The values in the following table are density, band gap and mean nearest-neighbour distance for 6 crystals that contain hafnium, all computed with PBE+D3(BJ)-ATM in the unnamed code.

```
crystal,structure,density (g/cm³),band gap (eV),mean nearest-neighbour distance (Å)
HfTi4RuC2N4,C2,7.6,0.00,2.0906
HfTi2CN2,Imm2,8.4,0.00,2.1391
Ba2HfTiO6,Pmm2,7.1,2.46,2.1419
ZrHfO4,P4/mmm,8.4,3.34,2.1993
BaSrHf2O6,P4/mmm,7.8,3.72,2.2427
Ba2ZrHfO6,P4/mmm,7.2,3.33,2.2690
```

On the whole, the band gap rises with the mean nearest-neighbour distance: where the mean nearest-neighbour distance is larger, the band gap is mostly larger too. Compare Ba2ZrHfO6 and ZrHfO4: mean nearest-neighbour distance 2.2690 Å and 2.1993 Å, band gap 3.33 eV and 3.34 eV. Here the crystal with the larger mean nearest-neighbour distance has the smaller band gap, against the trend. Of all entries, Ba2ZrHfO6 shows the largest mean nearest-neighbour distance (2.2690 Å) and HfTi4RuC2N4 the smallest (2.0906 Å). The mean nearest-neighbour distance hardly separates HfTi2CN2 (2.1391 Å) from Ba2HfTiO6 (2.1419 Å), while the band gap does: 0.00 eV compared with 2.46 eV.

As is usual for PBE+D3(BJ)-ATM, the calculated band gaps are likely to be smaller than measured ones. Calculations of this kind do not show whether all of these crystals can be made. Some of them exist only on paper.